For 9 crystals that contain silicon, the formation energies were calculated with PBEsol, using GPAW, and the results are collected in the following table. It should be kept in mind that the mean atomic mass depends only on the formula and is not a computed result.

```
crystal              formation energy (eV/atom)  mean atomic mass (u)
TiV3Co4Si4 (Pm)                         -0.7087                    46
TiPt7Si8 (Pm)                           -0.6961                   102
Ni7PdSi8 (Cm)                           -0.5699                    46
Hf3Si2Ge4 (C222)                        -0.5474                    98
Ir2RuSi6 (I4/mmm)                       -0.4521                    73
TaNi6Si3Ge3 (P-6m2)                     -0.4287                    64
TiVSiGe (Pmmn)                          -0.4223                    50
NbSi4C5 (P3m1)                          -0.0674                    27
Si4GeSn3 (P-43m)                         0.1287                    68
```

The highest formation energy in the table is found for Si4GeSn3, at 0.1287 eV/atom, and the lowest formation energy for TiV3Co4Si4, at -0.7087 eV/atom. If the crystals are sorted by mean atomic mass, the values of formation energy show no recognisable trend.